Crystals of three elements: effective hole mass, effective electron mass and band gap from calculation

The effective hole mass, effective electron mass and band gap shown for these 14 crystals of three elements are calculated values, obtained with PBE+D4 in CP2K 2026.2. The structures themselves come from an earlier relaxation with PBEsol.

```
crystal    structure  hole mass (mₑ)  electron mass (mₑ)  band gap (eV)
ZnHgS2          P3m1           0.173               0.062          0.304
LiAu7O4         C2/m           0.249               1.815          0.414
Al2Ga3Sb5        R3m           0.076               0.035          0.417
BiSbS3            Cc           0.657               0.396          0.522
AlGa4As5         I-4           0.101               0.041          0.679
GaIn2P3           Cm           0.151               0.070          0.791
Al4BAs5         Imm2           0.214               0.321          0.838
ZnGa2Te4         I-4           0.207               0.199          1.134
Al2AsP         P-4m2           0.289               0.294          1.251
ZnGa2Se4         I-4           0.277               0.136          1.525
Al2Ga3P5         R3m           0.264               0.372          1.540
Zn5SeS4          R3m           0.398               0.161          1.633
AlGa2N3       P6_3mc           0.575               0.216          2.506
LiAlF4          Cmmm           3.242               0.616          7.580
```

Across the table, effective electron masses run from 0.035 mₑ for Al2Ga3Sb5 to 1.815 mₑ for LiAu7O4. Crystals with a larger effective electron mass tend to have a larger effective hole mass as well. LiAu7O4 and AlGa2N3 do not fit the pattern. The effective electron mass of LiAu7O4, 1.815 mₑ, is larger than that of AlGa2N3, 0.216 mₑ, but its effective hole mass is smaller: 0.249 mₑ versus 0.575 mₑ. Al4BAs5 and Zn5SeS4 likewise do not follow the rule. The effective electron mass of Al4BAs5 is 0.321 mₑ and thus larger than that of Zn5SeS4 at 0.161 mₑ, whereas the effective hole mass of Al4BAs5, 0.214 mₑ, is smaller than that of Zn5SeS4, 0.398 mₑ.